# Densities of states near the Fermi level of crystals of four elements

We calculate the densities of states near the Fermi level of 11 crystals of four elements with vdW-DF-C09 in SIESTA 5.4.2, and the following table reports the results. All structures enter these calculations after a prior relaxation with PBE. We derive the mean atomic mass from the formula alone, not from the calculations.

| crystal | structure | mean atomic mass (u) | DOS within 0.2 eV of the Fermi level (states/eV per atom) |
|---|---|---|---|
| NbSnPb2Se6 | P4/mmm | 110 | 0.321 |
| AlCoAgPt | P4mm | 97 | 0.950 |
| ZrHf2WC4 | C2/m | 85 | 0.305 |
| Hf3TiC2N2 | P4mm | 79 | 0.244 |
| ZrHf2MoC4 | C2/m | 74 | 0.359 |
| Zr2HfTiN2 | Amm2 | 73 | 0.507 |
| Ni3Sn2PCl | R3m | 69 | 0.506 |
| Zr3CoNi2Si3 | P3m1 | 59 | 0.562 |
| Cr2FeSe2S2 | C2/m | 55 | 0.555 |
| Al3GaAs2N2 | Fmm2 | 41 | 0.157 |
| YNi2B2C | I4/mmm | 40 | 0.480 |

AlCoAgPt shows the highest density of states near the Fermi level in the table (0.950 states/eV per atom), while Al3GaAs2N2 shows the lowest (0.157 states/eV per atom). The data reveal no systematic link between the density of states near the Fermi level and the mean atomic mass. A mean density of states near the Fermi level of 0.303 states/eV per atom characterizes the 3 crystals that contain nitrogen, compared with 0.505 states/eV per atom for the others.